### Crystals that contain chlorine, degree of spin polarisation near the Fermi level and density of states near the Fermi level

The table lists the degree of spin polarisation near the Fermi level and density of states near the Fermi level of 9 crystals that contain chlorine, calculated with PBEsol in Quantum ESPRESSO 7.5.

| crystal | structure | degree of spin polarisation (%) | DOS within 0.2 eV of the Fermi level (states/eV per atom) |
|---|---|---|---|
| Mn2AsCl | P3m1 | 66.2 | 0.8 |
| Mg2FeCl6 | Fm-3m | 71.6 | 0.4 |
| CsCrCl3 | P6_3/mmc | 99.9 | 0.5 |
| Ca2FeCl2O2 | I4/mmm | 64.5 | 0.2 |
| Cs2IrCl6 | Fm-3m | 88.0 | 0.7 |
| Mn2NCl | P-4m2 | 53.3 | 0.7 |
| K2MoCl6 | Fm-3m | 100.0 | 0.6 |
| Cs2TiPCl | P-6m2 | 82.5 | 0.6 |
| FeAgAsCl | R3m | 68.8 | 0.6 |

In this table, the degree of spin polarisation near the Fermi level and the density of states near the Fermi level show no clear relation.